### Results for sheets that contain sulfur: mean nearest-neighbour distance and layer spacing

I used UPET with PET-MAD-S 1.6+D3(BJ) to calculate the mean nearest-neighbour distance and layer spacing for 18 sheets that contain sulfur. The table gives the values I obtained.

| crystal | form | mean nearest-neighbour distance (Å) | layer spacing (Å) |
|---|---|---|---|
| GeS2 | 2 layers | 2.23 | 5.5420 |
| HfPtS4 | 2 layers | 2.43 | 5.6680 |
| SiSeS | 2 layers | 2.37 | 5.9288 |
| SnS2 | 2 layers | 2.57 | 5.9550 |
| Sn2SeS3 | 2 layers | 2.59 | 6.0390 |
| MoS2 | 4 layers | 2.40 | 6.1341 |
| WS2 | 4 layers | 2.41 | 6.1362 |
| ReSeS | 2 layers | 2.41 | 6.3553 |
| HfS2 | turned 180°, S over S | 2.54 | 6.3818 |
| ZrSeS | turned 180°, Se over S | 2.61 | 6.5387 |
| GaS | 4 layers | 2.33 | 7.7217 |
| InS | 2 layers | 2.52 | 8.1330 |
| In2SeS | 4 layers | 2.58 | 8.1891 |
| Hf2Se3S3 | 2 layers | 2.43 | 9.1049 |
| Sb2S3 | 3 layers | 2.70 | 9.1329 |
| Sb2TeSeS | 2 layers | 2.85 | 9.7149 |
| Bi4Te3S3 | 2 layers | 2.86 | 9.8698 |
| BiSbS3 | parallel, S over S | 2.73 | 10.1041 |

When I compared the layer spacing with the mean nearest-neighbour distance, a larger layer spacing was most of the time linked to a larger mean nearest-neighbour distance. I noticed at least one case that does not fit. With 7.7217 Å, the layer spacing of GaS is larger than the 5.9550 Å of SnS2, but the mean nearest-neighbour distance of GaS is smaller, at 2.33 Å against 2.57 Å. Of all the crystals in the table, Bi4Te3S3 has the largest mean nearest-neighbour distance (2.86 Å) and GeS2 the smallest (2.23 Å).